### Summary of mean nearest-neighbour distance, Drude plasma energy, product of resistivity and mean free path and shear modulus across crystals that contain phosphorus

Below are mean nearest-neighbour distance, Drude plasma energy, product of resistivity and mean free path and shear modulus of 6 crystals that contain phosphorus. All values come from r2SCAN calculations run in the unnamed code.

| crystal | structure | mean nearest-neighbour distance (Å) | Drude plasma energy (eV) | resistivity × mean free path (×10⁻¹⁶ Ω m²) | shear modulus (GPa) |
|---|---|---|---|---|---|
| SnP | rock salt | 2.776 | 8.796 | 9.231 | 40.2 |
| ScP | rock salt | 2.659 | 2.694 | 49.333 | 70.3 |
| Nb2AsP | P-6m2 | 2.566 | 2.029 | 48.998 | 112.6 |
| NbP | WC type | 2.544 | 2.189 | 44.691 | 118.7 |
| Mo2SiP | P-6m2 | 2.459 | 4.439 | 12.663 | 129.1 |
| WP | WC type | 2.457 | 6.007 | 10.555 | 156.9 |

WP has the highest shear modulus (156.9 GPa), SnP the lowest (40.2 GPa). Each crystal ranks by shear modulus exactly opposite to its rank by mean nearest-neighbour distance.